Each of the 8 films that contain silver in the table was calculated with PBEsol in GPAW 26.7.0, and the rows give the resulting mean nearest-neighbour distance, work function and surface energy.

```
crystal	crystal structure	film	mean nearest-neighbour distance (Å)	work function (eV)	surface energy (J/m²)
Cu3AgPt2(010)	Amm2	7.4 Å	2.58	4.89	1.8
Cu2Ag(11-20)	P-3m1	4.0 Å	2.50	4.46	1.5
NiCuAgSn(110)	F-43m	6.5 Å	2.61	4.65	1.1
Li2AgSn2(001)	I4_1/amd	5.0 Å	2.70	3.40	1.0
Li2InAg(110)	F-43m	9.2 Å	2.74	3.96	0.9
Li3Ag2(110)	P4/mmm	4.5 Å	2.72	3.30	0.7
AgAu2Sn(010)	Cmcm	10.2 Å	2.88	4.65	0.6
Ag2Te(001)	P2_1/c	15.2 Å	2.77	4.20	0.5
```

The largest mean nearest-neighbour distance in this set belongs to AgAu2Sn(010) (2.88 Å) and the smallest to Cu2Ag(11-20) (2.50 Å). As a rule, where the surface energy is higher, the mean nearest-neighbour distance is smaller. Compare Cu3AgPt2(010) with Cu2Ag(11-20): although Cu3AgPt2(010) has the higher surface energy, 1.8 J/m² as opposed to 1.5 J/m², its mean nearest-neighbour distance (2.58 Å) is larger than that of Cu2Ag(11-20) (2.50 Å).